**Crystals that contain niobium: calculated longitudinal speed of sound, mean nearest-neighbour distance and transverse speed of sound**

For this exercise we take 7 crystals that contain niobium and tabulate their longitudinal speed of sound, mean nearest-neighbour distance and transverse speed of sound, values that were calculated with PET-OMAD-S using UPET.

```
crystal     structure  longitudinal speed of sound (km/s)  mean nearest-neighbour distance (Å)  transverse speed of sound (km/s)
NbSi             Cmcm                                 6.5                               2.5050                             3.519
TaNbSb2            Cm                                 4.7                               2.7685                             2.506
NbWC             P3m1                                 5.6                               2.1364                             2.812
Ti4NbN5          C2/m                                 8.7                               2.0998                             4.926
NbMoSi4          Cmme                                 7.6                               2.6179                             4.648
Li3NbTe2S2       Cmm2                                 2.3                               2.4253                             1.220
Nb3Al8           C2/m                                 7.0                               2.6991                             4.220
```

Sorting the crystals by transverse speed of sound leaves the mean nearest-neighbour distance scattered, so within this table the two are not clearly related. The mean nearest-neighbour distance ranges from 2.0998 Å for Ti4NbN5 up to 2.7685 Å for TaNbSb2.